Listed here are the electron affinity, ionisation energy, effective electron mass and band gap of 6 single layers, each value calculated with PBE in ABINIT 10.8.3.

```
crystal,electron affinity (eV),ionisation energy (eV),electron mass (mₑ),band gap (eV)
GeSnO2,2.48,5.35,1.0,2.87
AlN,2.42,5.32,0.5,2.90
GaN,3.14,5.30,0.2,2.16
GePbO2,2.19,4.59,0.7,2.39
SrGeO2,1.02,3.30,1.2,2.28
BaGeO2,0.95,2.97,1.2,2.02
```

I find that a larger effective electron mass usually goes with a smaller electron affinity here. One deviation concerns GeSnO2 and AlN: with 1.0 mₑ against 0.5 mₑ, GeSnO2 has the larger effective electron mass, yet its electron affinity, 2.48 eV, is larger than the 2.42 eV of AlN.